For 13 crystals of space group Pm that contain silicon, the table gives the lattice parameter b, shear modulus and minimum optical phonon frequency as PET-OMat-S calculations in UPET yield them.

\begin{tabular}{lrrr}
\hline
crystal & b (Å) & shear modulus (GPa) & min. optical phonon at Γ (cm⁻¹) \\
\hline
ZrHfV2Si4 & 3.75 & 95.0 & 135.3 \\
V3Co4NiSi4 & 3.56 & 79.5 & 121.1 \\
VPdSiGe & 3.18 & 61.8 & 104.9 \\
Zr2PtWSi4 & 3.70 & 58.8 & 89.6 \\
VPd2PtSi4 & 3.27 & 57.0 & 88.7 \\
Ni2SiGe & 3.23 & 53.8 & 103.2 \\
Hf2NbNiSi4 & 3.77 & 53.3 & 89.9 \\
Ni3Pd3Si2Ge & 3.46 & 52.3 & 88.7 \\
Pt5RuSi5Ge & 3.45 & 49.2 & 51.0 \\
Ti4NiPt3Si8 & 3.60 & 46.2 & 57.8 \\
Si5Sn2C & 3.82 & 42.8 & 68.4 \\
Ni2Pd4SiGe2 & 3.47 & 40.8 & 73.9 \\
Ni2Pd2PtSi3 & 3.00 & 34.0 & 72.5 \\
\hline
\end{tabular}

- At the top of the range in minimum optical phonon frequency stands ZrHfV2Si4 with 135.3 cm⁻¹. At the bottom stands Pt5RuSi5Ge with 51.0 cm⁻¹.
- The shear modulus and the minimum optical phonon frequency mostly rise together in this table.
- Pt5RuSi5Ge and Ni2Pd4SiGe2 run against this trend: Pt5RuSi5Ge has the higher shear modulus (49.2 GPa against 40.8 GPa), yet its minimum optical phonon frequency is lower, 51.0 cm⁻¹ against 73.9 cm⁻¹.
- Averaged over the 4 crystals that contain vanadium, the minimum optical phonon frequency comes to 112.5 cm⁻¹, compared with 77.2 cm⁻¹ for the rest.